Calculated net spin moment per atom and Debye temperature of crystals of space group Immm

The net spin moment per atom and Debye temperature of 10 crystals of space group Immm appear in the table that follows. They come from calculations with PBEsol, carried out in the unnamed plane-wave code.

| crystal | net moment per atom (μB) | elastic Debye temperature (K) |
|---|---|---|
| Li2FeO2 | 0.40 | 608 |
| Lu2WMoO8 | 0.17 | 438 |
| MnFeNi5Pd | 1.21 | 497 |
| VCo2 | 0.43 | 500 |
| Ir3WO8 | 0.07 | 419 |
| K5NaMnCl8 | 0.33 | 233 |
| Mn3Fe6SiGe2 | 0.75 | 443 |
| HfVSn2O8 | 0.08 | 532 |
| Li2MnO2 | 0.60 | 629 |
| Mg2NiO3 | 0.00 | 770 |

At one end of the range of Debye temperatures stands Mg2NiO3, with 770 K. At the other end is K5NaMnCl8, with 233 K. Setting the net spin moment per atom against the Debye temperature, we find no consistent pattern in these crystals. If we group together the 6 crystals that contain oxygen, their Debye temperatures average 566 K. The other crystals average 418 K.